For each of 9 crystals of two elements, the table gives c-axis product of resistivity and mean free path, c-axis phonon-limited resistivity at 300 K, c-axis Drude plasma energy and formation energy. Values are results of PBEsol calculations carried out with the unnamed code.

| crystal | structure | c-axis product of resistivity and mean free path (×10⁻¹⁶ Ω m²) | c-axis phonon-limited resistivity at 300 K (μΩ cm) | c-axis Drude plasma energy (eV) | formation energy (eV/atom) |
|---|---|---|---|---|---|
| SrGa4 | I4/mmm | 45.321 | 41.5 | 2.99 | -0.449 |
| Li3Zn2 | R-3m | 15.340 | 26.5 | 4.68 | -0.156 |
| YAu2 | I4/mmm | 13.866 | 9.0 | 4.91 | -0.874 |
| CaPt5 | P6/mmm | 8.535 | 13.5 | 5.73 | -0.501 |
| Al5W | R32 | 17.694 | 17.6 | 4.48 | -0.147 |
| Al2Ni | P-3m1 | 8.972 | 7.0 | 6.39 | -0.310 |
| CuRu3 | P-6m2 | 9.460 | 13.3 | 5.26 | 0.117 |
| Hf2Cu | I4/mmm | 23.518 | 30.1 | 3.29 | -0.157 |
| Ru3Mo | P-6m2 | 6.463 | 19.5 | 6.48 | 0.043 |

The c-axis phonon-limited resistivity at 300 K and the c-axis Drude plasma energy broadly move in opposite directions: a higher c-axis phonon-limited resistivity at 300 K usually comes with a lower c-axis Drude plasma energy. Ru3Mo and YAu2 do not follow this tendency. Ru3Mo has the higher c-axis phonon-limited resistivity at 300 K (19.5 μΩ cm against 9.0 μΩ cm), but its c-axis Drude plasma energy (6.48 eV) is higher than that of YAu2 (4.91 eV).